The values in the table are computed ones: the density and volume per atom of 12 crystals of space group Pm that contain arsenic, from r2SCAN runs in VASP 6.6.1. We list the mean atomic mass as well, but it is fixed by the formula and not computed in these runs.

| crystal | mean atomic mass (u) | density (g/cm³) | volume per atom (Å³) |
|---|---|---|---|
| Ta2NbAsC2 | 92.3 | 10.6 | 14.46 |
| TaNb2MoAs8 | 88.5 | 8.2 | 17.88 |
| GaIn7As8 | 92.1 | 5.5 | 27.76 |
| AlIn7Sb2As6 | 95.2 | 5.4 | 29.36 |
| In3SbAsP | 95.4 | 5.3 | 29.66 |
| Cd2GeSnAsP3 | 73.0 | 4.8 | 25.01 |
| AlBSbAs | 58.6 | 4.7 | 20.88 |
| Cs3RbAs4O8 | 57.0 | 4.3 | 21.98 |
| Al3InAs4 | 61.9 | 4.3 | 24.14 |
| Si5SnAs8 | 61.3 | 4.2 | 24.02 |
| B2AsP | 31.9 | 4.2 | 12.65 |
| Al6Sb3As2P | 59.0 | 3.8 | 25.60 |

Among these crystals, Al6Sb3As2P has the lowest density, 3.8 g/cm³, while Ta2NbAsC2 has the highest density, 10.6 g/cm³. A higher mean atomic mass is usually found in the crystals with a higher density, although not in every case. The tendency does not hold for TaNb2MoAs8 and In3SbAsP. The density of TaNb2MoAs8 is higher, 8.2 g/cm³ compared with 5.3 g/cm³, but its mean atomic mass, 88.5 u, is lower than that of In3SbAsP, 95.4 u. The lower density of In3SbAsP comes from the space its atoms fill. At 29.66 Å³ per atom, against 17.88 Å³ for TaNb2MoAs8, this more than offsets their greater mass.